Computed minimum direct gap and mean nearest-neighbour distance for crystals that contain oxygen

The following table contains the minimum direct gap and mean nearest-neighbour distance of 9 crystals that contain oxygen. These values were obtained by calculation with optB88-vdW, run in SIESTA 5.4.2. The mean atomic mass was determined from the chemical formula and not from the calculations.

```
crystal    structure  mean atomic mass (u)  minimum direct gap (eV)  mean nearest-neighbour distance (Å)
RbLaO2          R-3m                 64.09                     3.47                                 2.60
NaPO3            R3m                 20.39                     2.89                                 1.68
Sr2HfTiO6       C2/m                 49.76                     2.69                                 2.10
NaLiCrO4        Cmcm                 20.85                     2.63                                 1.81
YTaO4           Cmmm                 55.64                     2.56                                 2.04
CrMoO6          Amm2                 30.49                     2.00                                 1.70
KScZr2O6      P4/mmm                 36.25                     2.00                                 2.20
ZrHfGe2O6       Pmm2                 51.10                     1.77                                 2.07
Bi2SeO2       I4/mmm                105.79                     1.22                                 2.56
```

A larger mean nearest-neighbour distance was usually found in the crystals whose mean atomic mass was higher. Compared with KScZr2O6, YTaO4 had a higher mean atomic mass, 55.64 u against 36.25 u, and yet a smaller mean nearest-neighbour distance, 2.04 Å against 2.20 Å, contrary to the tendency.